The table lists the mean nearest-neighbour distance and surface energy of 8 films with (001) faces, all calculated with PET-MAD-S 1.6 in UPET.

\begin{tabular}{lrrrr}
\hline
crystal & crystal structure & film & mean nearest-neighbour distance (Å) & surface energy (J/m²) \\
\hline
AgAu2Sn(001) & Cmcm & 7.4 Å & 2.864 & 0.58 \\
Li2AgSn2(001) & I4\_1/amd & 5.0 Å & 2.743 & 0.95 \\
RuTe2(001) & Pa-3 & 9.6 Å & 2.590 & 0.92 \\
PdGe(001) & Pnma & 12.7 Å & 2.494 & 1.21 \\
MoAs(001) & Pnma & 9.7 Å & 2.481 & 1.99 \\
BeAu(001) & P2\_13 & 9.3 Å & 2.381 & 1.24 \\
RuP4(001) & P-1 & 11.7 Å & 2.218 & 1.48 \\
FeAsS(001) & P2\_1/c & 7.8 Å & 2.193 & 1.17 \\
\hline
\end{tabular}

Sorting the table by surface energy shows the mean nearest-neighbour distance decreasing for the most part. An exception is MoAs(001): its surface energy is higher than that of FeAsS(001) (1.99 J/m² against 1.17 J/m²), yet its mean nearest-neighbour distance is larger (2.481 Å against 2.193 Å). Of the crystals in the table, MoAs(001) has the highest surface energy, at 1.99 J/m², and AgAu2Sn(001) the lowest, at 0.58 J/m².